Here are the volumes per atom of 9 crystals that contain strontium, as obtained from PET-OMat-S calculations with UPET. The mean atomic mass is not a calculated result. It follows directly from the chemical formula.

```
crystal     structure  mean atomic mass (u)  volume per atom (Å³)
BaSrPt2AsP      P-3m1                120.17                  24.5
SrFe4Sb12        Im-3                104.24                  22.9
SrLi2PbN2        Fmmm                 56.12                  17.8
Sr4HgSnS6       P-3m1                 71.84                  26.5
BaSrPb2          Amm2                159.84                  40.4
Sr2MnPtO6      P4/mmm                 52.13                  12.6
Sr2TaGaN4        P4mm                 60.24                  15.4
SrZrO3         I4/mcm                 45.37                  14.2
Sr6AlGaN6         P-6                 50.46                  19.6
```

There is a tendency for the volume per atom to be larger where the mean atomic mass is higher. Compare Sr2TaGaN4 with Sr6AlGaN6: at 60.24 u against 50.46 u, the mean atomic mass of Sr2TaGaN4 is higher, while its volume per atom of 15.4 Å³ is smaller than the 19.6 Å³ of Sr6AlGaN6. The extremes of the volume per atom are BaSrPb2 at 40.4 Å³ and Sr2MnPtO6 at 12.6 Å³.